# Results for crystals of two elements: density and mean nearest-neighbour distance

The table lists density and mean nearest-neighbour distance for 11 crystals of two elements, calculated with SCAN in VASP. The column for mean atomic mass is computed from the formula alone.

```
crystal,structure,density (g/cm³),mean nearest-neighbour distance (Å),mean atomic mass (u)
CaTe,rock salt,4.282,3.19,84
SiSn,P-6m2,4.522,2.48,73
SiSn,Pmma,4.569,2.51,73
AgCl,rock salt,5.660,2.76,72
PbS,rock salt,7.565,2.97,120
NiGe,CsCl type,8.772,2.53,66
AuSn4,Ccce,8.848,2.87,134
IrSb3,Im-3,9.341,2.61,139
YPb3,Cu3Au type,10.409,3.42,178
PtTe,P4_2/mmc,10.443,2.58,161
GaAu,P4/nmm,12.992,2.53,133
```

Crystals with a higher density tend to have a higher mean atomic mass as well. NiGe and CaTe do not follow this tendency. NiGe has the higher density (8.772 g/cm³ against 4.282 g/cm³), but its mean atomic mass is lower (66 u against 84 u). Its heavier atoms would make CaTe denser than NiGe if both packed equally tightly. They do not: the volume per atom of CaTe is 32.512 Å³, that of NiGe 12.430 Å³, and this is what makes CaTe the less dense crystal. Averaged over the 3 entries that contain tin, the density is 5.980 g/cm³, compared with 8.683 g/cm³ for the rest.